Using PBE as implemented in VASP, we computed the density, product of resistivity and mean free path and minimum optical phonon frequency of 8 crystals that contain palladium, and the table shows them side by side.

```json
[
  {"crystal": "CaPd2Si2 (I4/mmm)", "density (g/cm³)": 5.8, "resistivity × mean free path (×10⁻¹⁶ Ω m²)": 11.13, "min. optical phonon at Γ (cm⁻¹)": 107.79},
  {"crystal": "CaPd2P2 (I4/mmm)", "density (g/cm³)": 6.2, "resistivity × mean free path (×10⁻¹⁶ Ω m²)": 13.39, "min. optical phonon at Γ (cm⁻¹)": 70.92},
  {"crystal": "LaPd2Si2 (I4/mmm)", "density (g/cm³)": 7.3, "resistivity × mean free path (×10⁻¹⁶ Ω m²)": 12.20, "min. optical phonon at Γ (cm⁻¹)": 98.55},
  {"crystal": "PdSb (NiAs type)", "density (g/cm³)": 9.0, "resistivity × mean free path (×10⁻¹⁶ Ω m²)": 10.29, "min. optical phonon at Γ (cm⁻¹)": 79.29},
  {"crystal": "CuPdSn (I4/mmm)", "density (g/cm³)": 9.3, "resistivity × mean free path (×10⁻¹⁶ Ω m²)": 11.09, "min. optical phonon at Γ (cm⁻¹)": 73.28},
  {"crystal": "PdMoGe (P4/nmm)", "density (g/cm³)": 9.4, "resistivity × mean free path (×10⁻¹⁶ Ω m²)": 9.78, "min. optical phonon at Γ (cm⁻¹)": 75.50},
  {"crystal": "FePd (P4/mmm)", "density (g/cm³)": 9.7, "resistivity × mean free path (×10⁻¹⁶ Ω m²)": 8.07, "min. optical phonon at Γ (cm⁻¹)": 163.37},
  {"crystal": "VPd3 (Cu3Au type)", "density (g/cm³)": 10.4, "resistivity × mean free path (×10⁻¹⁶ Ω m²)": 8.92, "min. optical phonon at Γ (cm⁻¹)": 131.53}
]
```

As a rule, though not without exceptions, the product of resistivity and mean free path is smaller where the density is higher. CaPd2P2 and CaPd2Si2 do not fit the pattern. The density of CaPd2P2, 6.2 g/cm³, is higher than that of CaPd2Si2, 5.8 g/cm³, but its product of resistivity and mean free path is larger: 13.39 ×10⁻¹⁶ Ω m² versus 11.13 ×10⁻¹⁶ Ω m². The largest product of resistivity and mean free path in the table belongs to CaPd2P2, at 13.39 ×10⁻¹⁶ Ω m², and the smallest product of resistivity and mean free path to FePd, at 8.07 ×10⁻¹⁶ Ω m².